Using SevenNet with SevenNet-l3i5, we computed the elastic constant C33 and elastic constant C13 of 15 crystals that contain magnesium. The table gives the values.

| crystal | C33 (GPa) | C13 (GPa) |
|---|---|---|
| Ca6MgTl (R-3m) | 40.9 | 12 |
| Mg3Zn4O7 (R3m) | 217.9 | 79 |
| MgGeN2 (R-3m) | 375.9 | 62 |
| Sr3MgNb2O9 (P-3m1) | 233.3 | 83 |
| Mg3AlGaO6 (R3m) | 255.0 | 89 |
| LaMg2PO2 (I4/mmm) | 125.6 | 31 |
| MgHg2SeS2 (P3m1) | 73.2 | 31 |
| Mg4SiSnO8 (P3m1) | 281.7 | 57 |
| Mg2Al3InO8 (R-3m) | 342.6 | 93 |
| MgHg2Te3 (I-4m2) | 42.4 | 29 |
| Mg2Zn3O5 (R3m) | 216.8 | 79 |
| Ca2MgZn3O6 (R3) | 141.4 | 79 |
| Mg3CuS4 (P-6m2) | 94.6 | 41 |
| MgCd4O5 (P6_3mc) | 142.2 | 83 |
| MgHfZn3O6 (R3m) | 167.8 | 93 |

There was a general trend in the table for the elastic constant C13 to be higher when the elastic constant C33 was higher. MgGeN2 and MgHfZn3O6 went against the tendency. The elastic constant C33 was higher for MgGeN2 (375.9 GPa) than for MgHfZn3O6 (167.8 GPa), while the elastic constant C13 of MgGeN2 (62 GPa) was lower than that of MgHfZn3O6 (93 GPa). Whether all of these crystals can actually be made was not shown by the calculations, and some exist only on paper.